Crystals that contain mercury, calculated mean nearest-neighbour distance and density

The table lists mean nearest-neighbour distance and density for 6 crystals that contain mercury, calculated with revPBE+D3(BJ) in Quantum ESPRESSO. The mean atomic mass is derived from the formula alone.

| crystal | structure | mean atomic mass (u) | mean nearest-neighbour distance (Å) | density (g/cm³) |
|---|---|---|---|---|
| HgSe | zinc blende | 139.78 | 2.67 | 7.96 |
| Hg2TeSe | P-4m2 | 151.94 | 2.72 | 7.90 |
| HgTe | zinc blende | 164.09 | 2.83 | 7.83 |
| Hg2SeS | P3m1 | 128.05 | 2.58 | 7.76 |
| BeHgS2 | R3m | 68.43 | 2.17 | 6.06 |
| MgHgS2 | R3m | 72.25 | 2.46 | 5.07 |

The largest mean nearest-neighbour distance belongs to HgTe (2.83 Å), the smallest to BeHgS2 (2.17 Å). Sorted by mean nearest-neighbour distance, the crystals fall in exactly the same order as sorted by mean atomic mass.